**Crystals that contain oxygen compared by band gaps**

This table brings together 10 crystals that contain oxygen and their band gaps. The numbers come from PBE+SOC calculations run in the unnamed code. Keep in mind that the mean atomic mass column is taken from the formula, not from the calculations.

```
crystal	mean atomic mass (u)	band gap (eV)
ZrO2 (P4_2/nmc)	41.1	4.06
LaAlO3 (cubic perovskite)	42.8	3.49
BaZrO3 (cubic perovskite)	55.3	3.21
CdAl2O4 (spinel)	32.9	2.90
BiOF (P4/nmm)	81.3	2.81
SrO (zinc blende)	51.8	2.48
MnO2 (CdI2 type)	29.0	2.15
KTaO3 (cubic perovskite)	53.6	2.02
GeO2 (rutile)	34.9	1.91
BaSnO3 (cubic perovskite)	60.8	0.48
```

The mean atomic mass does not follow the band gap in any obvious way across this set of crystals. Of all the crystals in the table, ZrO2 has the largest band gap at 4.06 eV, while BaSnO3 has the smallest band gap at 0.48 eV.